Below: transverse speed of sound and lattice parameter a for 16 crystals with the fcc structure, as calculated with PBE in VASP 6.6.1.

```
crystal,transverse speed of sound (km/s),a (Å)
Mg,2.878,4.515
Fe,4.005,3.479
Ti,2.828,4.109
Cu,2.395,3.632
Hf,1.873,4.477
Ir,3.170,3.872
Rh,3.556,3.829
Zr,2.248,4.528
La,1.542,5.280
Mn,3.858,3.495
Ag,1.652,4.147
Sr,1.515,6.031
Sc,2.731,4.620
Re,2.994,3.913
Pm,1.745,5.167
In,0.897,4.791
```

Of the crystals in the table, Fe had the highest transverse speed of sound (4.005 km/s) and In the lowest transverse speed of sound (0.897 km/s). Crystals with a larger lattice parameter a mostly had a lower transverse speed of sound. Sc and Ag were one exception. Although Sc had the larger lattice parameter a (4.620 Å, against 4.147 Å for Ag), its transverse speed of sound of 2.731 km/s was higher than the 1.652 km/s of Ag. Another exception was found for Mg and Cu. Mg showed a larger lattice parameter a than Cu, 4.515 Å against 3.632 Å, while its transverse speed of sound was higher, 2.878 km/s against 2.395 km/s.